Density of states near the Fermi level and Fermi velocity of crystals of space group R-3m

The table below lists the density of states near the Fermi level and Fermi velocity of 11 crystals of space group R-3m, all calculated with LDA in GPAW. The structures used here had been relaxed beforehand with a different method, PBEsol.

```
crystal  DOS within 0.2 eV of the Fermi level (states/eV per atom)  mean Fermi velocity (×10⁵ m/s)
CaSi2                                                          0.2                           4.112
HfNbC2                                                         0.3                           6.442
AlNi                                                           0.4                           6.460
MgZrBi2                                                        0.4                           4.809
CaCd                                                           0.9                           5.027
IrRu                                                           0.9                           7.070
RhRu                                                           1.0                           6.274
TiCu                                                           1.1                           3.467
CeZr                                                           2.4                           2.656
CeHf                                                           2.5                           2.647
CeTi                                                           2.6                           2.357
```

The highest density of states near the Fermi level in the table belongs to CeTi (2.6 states/eV per atom). The lowest density of states near the Fermi level belongs to CaSi2 (0.2 states/eV per atom). On the whole, Fermi velocity and density of states near the Fermi level pull in opposite directions here: where the Fermi velocity is higher, the density of states near the Fermi level is usually lower. Exceptions exist. For IrRu, the Fermi velocity is 7.070 ×10⁵ m/s and the density of states near the Fermi level 0.9 states/eV per atom, for CaSi2 they are 4.112 ×10⁵ m/s and 0.2 states/eV per atom, so the Fermi velocity of IrRu is higher while its density of states near the Fermi level is higher. A mean density of states near the Fermi level of 2.5 states/eV per atom applies to the 3 crystals that contain cerium, against 0.7 states/eV per atom for all other entries. Consider the series CeTi 2.6 states/eV per atom, CeZr 2.4 states/eV per atom, CeHf 2.5 states/eV per atom, where one element moves down its group. The density of states near the Fermi level changes direction along the way.